For 18 crystals of space group Immm, the table gives the formation energy and mean nearest-neighbour distance as PET-MAD-S 1.6 calculations in UPET yield them.

```
crystal     formation energy (eV/atom)  mean nearest-neighbour distance (Å)
Zn3Tl                            0.226                                2.684
Zr2HfCN2                        −1.729                                2.285
ZrNbGe2                         −0.419                                2.692
Ca2ZnF6                         −3.646                                2.220
Zr2NbC3                         −0.944                                2.291
Li9BiSb2                        −0.700                                2.828
Ta3Nb2Si5                       −0.146                                2.548
Pb5Se4S                         −0.686                                3.053
Zr3CN2                          −1.729                                2.306
Ti2TaC3                         −1.002                                2.181
TiTa2C3                         −0.885                                2.199
Ti4VCN4                         −1.680                                2.100
TiTaSi2                         −0.382                                2.570
Y2Ga3N5                         −0.779                                2.171
LaMg2                           −0.107                                3.217
Zr2HfTi2N5                      −1.930                                2.199
TaNb2N3                         −1.140                                2.154
TiMo3                           −0.154                                2.704
```

The table shows a tendency for the mean nearest-neighbour distance to increase along with the formation energy. Compare Y2Ga3N5 with Zr3CN2: the formation energy of Y2Ga3N5, −0.779 eV/atom, exceeds that of Zr3CN2, −1.729 eV/atom, yet the mean nearest-neighbour distance of Y2Ga3N5, 2.171 Å, is smaller than the 2.306 Å of Zr3CN2. Of all entries, Zn3Tl shows the highest formation energy (0.226 eV/atom), while Ca2ZnF6 shows the lowest (−3.646 eV/atom).